# Minimum optical phonon frequency, maximum zone-centre phonon frequency without LO shift and shear modulus across crystals of three elements

The table lists the minimum optical phonon frequency, maximum zone-centre phonon frequency without LO shift and shear modulus of 13 crystals of three elements, calculated with PET-OMat-S in UPET.

| crystal | min. optical phonon at Γ (cm⁻¹) | max. phonon at Γ, no LO shift (cm⁻¹) | shear modulus (GPa) |
|---|---|---|---|
| Al5Cu4Ag (Cm) | 80.07 | 365 | 49 |
| FeTeS (Pmn2_1) | 110.29 | 328 | 77 |
| Mn2Fe3Pd7 (Fmmm) | 64.12 | 226 | 53 |
| ZrWO5 (Pm) | 40.76 | 848 | 57 |
| GaInN2 (P-4m2) | 145.86 | 589 | 76 |
| Hf5CN4 (I4/m) | 118.94 | 606 | 150 |
| VMoB4 (P-6m2) | 131.96 | 951 | 218 |
| Pb3Se2S (C2/m) | 10.03 | 193 | 24 |
| Ta3Nb2Ru5 (P2/m) | -82.85 | 231 | 87 |
| MnFeCo2 (Pmmm) | 166.22 | 267 | 110 |
| SrVAs2 (I4/mmm) | -148.16 | 294 | 36 |
| Fe3Co8Pd (P2/m) | 75.66 | 274 | 70 |
| TaMnSi4 (C2/m) | 183.20 | 428 | 128 |

Among the crystals listed, TaMnSi4 has the highest minimum optical phonon frequency (183.20 cm⁻¹) and SrVAs2 the lowest (-148.16 cm⁻¹). In general, the minimum optical phonon frequency is higher where the shear modulus is higher, although the trend is not strict. Ta3Nb2Ru5 and Al5Cu4Ag run against this tendency. The shear modulus of Ta3Nb2Ru5 is higher (87 GPa against 49 GPa), yet its minimum optical phonon frequency is lower (-82.85 cm⁻¹ against 80.07 cm⁻¹).

In the table of phonon frequencies, a negative value denotes an imaginary frequency. Its presence indicates that the structure is not stable in this form.